### Surface energy, work function, mean nearest-neighbour distance and density of states near the Fermi level of films with (110) faces from calculation

Using r2SCAN in the unnamed plane-wave code, we calculated the surface energy, work function, mean nearest-neighbour distance and density of states near the Fermi level of 15 films with (110) faces, which the table below summarizes.

```
crystal          crystal structure    film  surface energy (J/m²)  work function (eV)  mean nearest-neighbour distance (Å)  DOS within 0.2 eV of the Fermi level (states/eV per atom)
NiW(110)                    P4/mmm   9.4 Å                  3.013                4.39                                 2.55                                                        0.8
BeNi(110)                CsCl type   7.3 Å                  2.569                5.17                                 2.22                                                        0.5
TiTa3(110)                   Fm-3m   9.3 Å                  2.353                4.77                                 2.73                                                        1.5
TiSi2(110)                    Fddd   6.2 Å                  2.041                4.91                                 2.39                                                        0.4
Hf3TiC2N2(110)                P4mm  11.4 Å                  1.601                2.89                                 2.16                                                        0.2
TiVGe4(110)                   F222   8.5 Å                  1.494                4.04                                 2.53                                                        0.4
TiAlAg2(110)                P4/mmm   4.2 Å                  1.286                4.28                                 2.67                                                        0.7
ZrTiSi2Ge2(110)               F222   4.4 Å                  1.202                4.33                                 2.55                                                        0.4
LiNi2Sn(110)               Heusler   6.4 Å                  1.181                4.14                                 2.45                                                        0.5
MgSc(110)                CsCl type  15.1 Å                  1.180                3.85                                 3.09                                                        1.3
YBi(110)                 rock salt  11.0 Å                  1.049                3.87                                 3.11                                                        0.3
Ag8Au(110)                  I4/mmm  12.2 Å                  1.048                4.23                                 2.88                                                        0.3
ThGe2(110)                I4_1/amd   7.1 Å                  0.889                3.83                                 2.73                                                        0.5
Ca(110)                        fcc   9.8 Å                  0.580                2.87                                 3.88                                                        1.2
In(110)                     I4/mmm   9.7 Å                  0.365                4.08                                 3.30                                                        0.4
```

The mean nearest-neighbour distance mostly decreases as the surface energy increases. The trend does not hold for TiTa3(110) and LiNi2Sn(110). Although the surface energy of TiTa3(110) is higher (2.353 J/m² compared with 1.181 J/m²), its mean nearest-neighbour distance is larger, at 2.73 Å against 2.45 Å.